**Computed density and minimum optical phonon frequency for crystals that contain mercury**

The table below lists the density and minimum optical phonon frequency of 11 crystals that contain mercury, as calculated with SevenNet-0 in SevenNet.

| crystal | structure | density (g/cm³) | min. optical phonon at Γ (cm⁻¹) |
|---|---|---|---|
| Mg2HgTe2Se | P3m1 | 4.932 | 30.07 |
| MgZn4Hg3S8 | Pm | 5.157 | 27.00 |
| Ag2HgGeSe2S2 | Fmm2 | 5.720 | 20.87 |
| Mn2HgTe2Se | P3m1 | 5.735 | 21.62 |
| ZnCd2HgSe4 | P3m1 | 5.860 | 23.77 |
| Zn2Hg2Te3Se | Pm | 6.535 | 19.09 |
| MgHgNF | P3m1 | 6.740 | -63.11 |
| MgHgO2 | Pmn2_1 | 7.131 | 17.22 |
| Hg6SeS5 | P3m1 | 7.197 | 14.99 |
| Hg2SeS | Cm | 7.348 | 17.13 |
| HgPbO3 | Cmcm | 10.207 | -85.56 |

As a rule, though not without exceptions, the crystals with the higher density are those with the lower minimum optical phonon frequency. One exception is ZnCd2HgSe4, compared with Ag2HgGeSe2S2. Although the density of ZnCd2HgSe4 is higher (5.860 g/cm³ against 5.720 g/cm³), its minimum optical phonon frequency (23.77 cm⁻¹) is higher than that of Ag2HgGeSe2S2 (20.87 cm⁻¹). At 10.207 g/cm³, the density of HgPbO3 is the highest in this set. That of Mg2HgTe2Se, at 4.932 g/cm³, is the lowest. In the table of phonon frequencies, negative entries denote imaginary frequencies, which indicate that the structure is not stable in this form.